Calculations with MACE-MPA-0 in MACE give the density and volume per atom shown here. The set holds 15 crystals of three elements.

| crystal | structure | density (g/cm³) | volume per atom (Å³) |
|---|---|---|---|
| MgCrF4 | Cmmm | 3.36 | 12.6 |
| Si2GeN4 | Pm | 3.90 | 11.2 |
| RbCuO | I4/mmm | 3.98 | 23.0 |
| VFeO4 | I-4m2 | 4.04 | 11.7 |
| NbAlO4 | Cmc2_1 | 4.08 | 12.5 |
| NaSbO2 | C2/c | 4.56 | 16.1 |
| CaCu2O2 | I4_1/amd | 4.87 | 13.6 |
| TiMoSi4 | Cmme | 5.22 | 13.6 |
| ZnMoO4 | P2/c | 5.42 | 11.5 |
| CaRu2P2 | I4/mmm | 6.16 | 16.4 |
| LaAl3Au | I4mm | 6.60 | 21.0 |
| In8AgAu | C222 | 7.89 | 25.8 |
| Ce2HfO6 | I4/mmm | 8.09 | 12.7 |
| Ni3PdGe4 | Cc | 8.22 | 14.5 |
| CrMo2N3 | Cmc2_1 | 8.36 | 9.5 |

Of all the crystals here, In8AgAu has the largest volume per atom. Its value is 25.8 Å³. The smallest volume per atom is that of CrMo2N3, 9.5 Å³. Density and volume per atom do not follow each other in any clear way in this set. Here is the rule. Mean atomic mass over volume per atom gives the density. In u and Å³, the result times 1.6605 is in g/cm³. Compare RbCuO with VFeO4. Their density values, 3.98 g/cm³ and 4.04 g/cm³, nearly match. Their volume per atom values, 23.0 Å³ and 11.7 Å³, clearly do not. Of the crystals listed, 3 contain molybdenum. On average their volume per atom is 11.5 Å³, against 15.9 Å³ for the rest.